# Table of change in volume per atom and density of states near the Fermi level for point defects in crystals that contain tin

For 19 point defects in crystals that contain tin the calculated change in volume per atom and density of states near the Fermi level are given below. The calculations used PBEsol and were run in the unnamed plane-wave code.

```
crystal        crystal structure                                             defect  change in volume (%)  DOS within 0.4 eV of the Fermi level (states/eV per atom)
Zr2Hf3Sn                    Pmm2                                           12.5% Pb                  0.28                                                        0.9
CaRu4Sn6                   I-42m                         Al-doped, cell of 33 atoms                 −0.84                                                        0.8
Ti2SnC                  P6_3/mmc  12.5% B, +1.6% biaxial strain in the (0001) plane                  0.33                                                        0.5
MnCo2Sn                  Heusler                         Pb-doped, cell of 32 atoms                  0.71                                                        0.5
GeSn                        C2/m  16.7% Si, +4.5% biaxial strain in the (010) plane                 −1.76                                                        0.4
AuSn                   NiAs type                         Zr-doped, cell of 32 atoms                 −0.18                                                        0.4
AuSn4                       C2/c                         Sb-doped, cell of 30 atoms                 −0.05                                                        0.4
SiSn                        Ama2                         Al-doped, cell of 32 atoms                 −0.10                                                        0.4
Au2PdSn3                    R-3c                                           16.7% Ga                 −2.86                                                        0.4
Pd9Sn2Bi                  P4/mmm                                           12.5% Cd                 −0.16                                                        0.3
Zn3CdAg3Sn                  Pmm2                         Sb-doped, cell of 32 atoms                  0.54                                                        0.3
Ga3Sn                         Cm                         Zn-doped, cell of 32 atoms                 −0.44                                                        0.3
Ag5HgSn2                      Pm                         As-doped, cell of 32 atoms                 −0.74                                                        0.3
CdCu2SnTe2Se2               Fmm2                         Zn-doped, cell of 32 atoms                  1.46                                                        0.2
Si2Sn                       C2/m                                           8.33% As                 −0.84                                                        0.2
Si2GeSnC2                   P3m1                         Al-doped, cell of 36 atoms                  0.02                                                        0.1
Si5Ge5SnC                     Pm                         Sb-doped, cell of 24 atoms                  3.36                                                        0.1
Cd2SnSeS2                   I4mm                         Ga-doped, cell of 30 atoms                 −1.62                                                        0.1
Ge3Sn5                     P-43m                         Al-doped, cell of 32 atoms                 −0.01                                                        0.1
```

Sorting by change in volume per atom does not bring the densities of states near the Fermi level into any recognisable order. Sb-doped Si5Ge5SnC has the largest change in volume per atom here, at 3.36 %, and Au2PdSn3 with 16.7% Ga the smallest, at −2.86 %. Averaged over the 3 crystals that contain carbon, the change in volume per atom is 1.24 %. For the rest it is −0.41 %.